Each row is one of 10 crystals with the Heusler structure. The columns give the lattice parameter a, shear modulus and transverse speed of sound. These are calculated values (r2SCAN, VASP).

| crystal | a (Å) | shear modulus (GPa) | transverse speed of sound (km/s) |
|---|---|---|---|
| LaCdHg2 | 7.39 | 17.24 | 1.3 |
| LaAlHg2 | 7.31 | 2.84 | 0.5 |
| LaMg2Ag | 7.23 | 17.29 | 1.8 |
| HfRu2Sn | 6.40 | 122.82 | 3.1 |
| ZrCo2Sn | 6.26 | 87.22 | 3.1 |
| TaFe2W | 6.07 | 75.19 | 2.3 |
| ZrGaCo2 | 6.03 | 80.97 | 3.1 |
| FeNi2Sb | 5.98 | 39.87 | 2.1 |
| MnCo2Sb | 5.97 | 88.74 | 3.1 |
| NbAlFe2 | 5.87 | 144.08 | 4.4 |

- Crystals with a larger lattice parameter a tend to have a lower transverse speed of sound.
- Not all crystals follow it. HfRu2Sn has a larger lattice parameter a than FeNi2Sb, 6.40 Å versus 5.98 Å. Its transverse speed of sound, however, is higher: 3.1 km/s versus 2.1 km/s.
- LaCdHg2 has the largest lattice parameter a in the table, with 7.39 Å. NbAlFe2 has the smallest lattice parameter a, with 5.87 Å.